## Calculated formation energy and band gap of crystals that contain magnesium

This table lists the formation energy and band gap of 15 crystals that contain magnesium, which I calculated with PBE in Quantum ESPRESSO 7.5. The mean atomic mass follows from the chemical formula alone, so it is not a computed result.

| crystal | structure | mean atomic mass (u) | formation energy (eV/atom) | band gap (eV) |
|---|---|---|---|---|
| MgHf2Nb | Pmm2 | 118.5 | 0.1832 | 0.0 |
| Ba3Mg2Zr3Sb10 | Amm2 | 108.4 | −0.4647 | 0.0 |
| Mg3Hg | P6_3/mmc | 68.4 | −0.1536 | 0.0 |
| Mg3MnNi8Sn4 | Pm-3m | 67.0 | −0.2586 | 0.0 |
| Mg5Zn3Se8 | R3m | 59.3 | −0.8544 | 0.0 |
| Mg2ZnHgO4 | I4mm | 47.3 | −1.5914 | 0.0 |
| Mg3ZnGe2Sn2N8 | P1 | 39.6 | −0.3451 | 1.4 |
| SrCaMg4 | P6_3mc | 37.5 | −0.1055 | 0.0 |
| MgZn5O6 | P31m | 37.3 | −1.6220 | 1.2 |
| MgWH2O5 | P-1 | 32.2 | −1.9545 | 4.7 |
| SrMgF4 | Cmc2_1 | 31.3 | −3.7519 | 6.7 |
| Mg6Si2B | P-62m | 23.6 | 0.0397 | 0.0 |
| Mg3PN | Pnma | 23.6 | −0.7508 | 1.6 |
| LiMg | WC type | 15.6 | −0.0333 | 0.0 |
| Li3Mg2 | C2/m | 13.9 | −0.0376 | 0.0 |

The formation energy is highest for MgHf2Nb, at 0.1832 eV/atom, and lowest for SrMgF4, at −3.7519 eV/atom. Crystals with a higher formation energy mostly have a smaller band gap.

Compare Mg3ZnGe2Sn2N8 with Mg2ZnHgO4. With −0.3451 eV/atom against −1.5914 eV/atom, Mg3ZnGe2Sn2N8 has a higher formation energy, yet its band gap of 1.4 eV is larger than the 0.0 eV of Mg2ZnHgO4. Averaged over the 3 crystals that contain oxygen, the formation energy is −1.7226 eV/atom. For the rest it is −0.5444 eV/atom.

I used PBE for the band gaps, which usually come out smaller than measured values.